**Computed band gap and electron affinity for films with (11-20) faces that contain selenium**

For 9 films with (11-20) faces that contain selenium, the band gap and electron affinity given in the table were obtained from PBEsol calculations performed with GPAW.

| crystal | crystal structure | film | band gap (eV) | electron affinity (eV) |
|---|---|---|---|---|
| Bi2TeSe(11-20) | R-3m | 4.7 Å | 0.2 | 4.250 |
| Ge2SnTe2Se(11-20) | P3m1 | 8.3 Å | 0.6 | 4.115 |
| Zn2Cd2SeS3(11-20) | – | 8 Å, Se at the surface | 2.1 | 3.939 |
| Mg5Zn5Se6O4(11-20) | – | 10 Å, O at the surface | 1.7 | 3.692 |
| Pb3Se2S(11-20) | P-3m1 | 8.5 Å | 1.1 | 3.586 |
| Mg5Zn5Te4Se6(11-20) | – | 10 Å, Te at the surface | 2.2 | 3.536 |
| MgSe(11-20) | wurtzite | 10.5 Å | 2.8 | 3.496 |
| BaTiSe3(11-20) | P3m1 | 4.5 Å | 1.6 | 3.417 |
| MgZnSe2(11-20) | R3m | 4.1 Å | 2.7 | 3.388 |

A smaller electron affinity is mostly found in crystals whose band gap is larger. Not all pairs follow the trend. For Zn2Cd2SeS3(11-20), the band gap is larger than for Pb3Se2S(11-20) (2.1 eV against 1.1 eV), while the electron affinity of Zn2Cd2SeS3(11-20) (3.939 eV) is larger than that of Pb3Se2S(11-20) (3.586 eV). A further exception concerns Mg5Zn5Te4Se6(11-20) and BaTiSe3(11-20): although Mg5Zn5Te4Se6(11-20) has the larger band gap (2.2 eV against 1.6 eV), its electron affinity of 3.536 eV is larger than the 3.417 eV found for BaTiSe3(11-20). The band gap ranges from 0.2 eV for Bi2TeSe(11-20) to 2.8 eV for MgSe(11-20).